Results for crystals that contain cadmium: Young's modulus and maximum zone-centre phonon frequency without LO shift

SevenNet-l3i5 calculations in SevenNet give the Young's modulus and maximum zone-centre phonon frequency without LO shift shown below for 10 crystals that contain cadmium.

| crystal | structure | Young's modulus (GPa) | max. phonon at Γ, no LO shift (cm⁻¹) |
|---|---|---|---|
| Zn3CdHgSe5 | Imm2 | 46.57 | 203 |
| Cd2FeAgTe4 | Cm | 27.40 | 210 |
| CdPb5Se2S4 | C2/m | 53.89 | 219 |
| MgZnCd2Te4 | P3m1 | 33.57 | 232 |
| Cd4PbS5 | C2/m | 70.10 | 250 |
| Mg3Cd2Te3Se2 | Cm | 35.02 | 261 |
| CaCdF4 | C2/m | 83.60 | 357 |
| CaCdF4 | Cmmm | 59.25 | 431 |
| VAlCd4O8 | P2/m | 111.63 | 640 |
| Cd3BN3 | P4/mmm | 67.58 | 1592 |

Crystals whose Young's modulus is higher tend to have a higher maximum zone-centre phonon frequency without LO shift as well. One case against the tendency is Zn3CdHgSe5 versus MgZnCd2Te4: Young's modulus 46.57 GPa against 33.57 GPa, but maximum zone-centre phonon frequency without LO shift 203 cm⁻¹ against 232 cm⁻¹, so the maximum zone-centre phonon frequency without LO shift of Zn3CdHgSe5 is lower. The highest maximum zone-centre phonon frequency without LO shift belongs to Cd3BN3 (1592 cm⁻¹), the lowest to Zn3CdHgSe5 (203 cm⁻¹).